## Work function and density of states near the Fermi level across films with (11-20) faces

Let me start with what is in the table: 8 films with (11-20) faces and their work function and density of states near the Fermi level, each value from a GPAW calculation with PBEsol. One thing to keep in mind is that the structures were relaxed beforehand with a different method, PBE.

```
crystal         crystal structure                    film  work function (eV)  DOS within 0.2 eV of the Fermi level (states/eV per atom)
Be(11-20)                     hcp                  13.6 Å                2.96                                                       0.07
CaSi2(11-20)            CdI2 type                   9.7 Å                3.99                                                       0.27
SrCaGe4(11-20)                  –  8 Å, Ca at the surface                4.05                                                       0.39
Al(11-20)                     hcp                  10.0 Å                4.11                                                       0.45
MgPb(11-20)                  R-3m                   5.3 Å                3.78                                                       0.48
TiBeB(11-20)                P-6m2                   4.9 Å                4.35                                                       0.68
MoN(11-20)                WC type                   7.2 Å                4.46                                                       0.69
CoRh(11-20)               WC type                   5.3 Å                4.63                                                       1.36
```

There's a trend here: go to a larger work function and the density of states near the Fermi level tends to be higher too. One exception is SrCaGe4(11-20) against MgPb(11-20): SrCaGe4(11-20) has the larger work function (4.05 eV against 3.78 eV), yet its density of states near the Fermi level is lower, 0.39 states/eV per atom against 0.48 states/eV per atom. Of all the crystals here, CoRh(11-20) gives the highest density of states near the Fermi level, 1.36 states/eV per atom, and Be(11-20) the lowest density of states near the Fermi level, 0.07 states/eV per atom.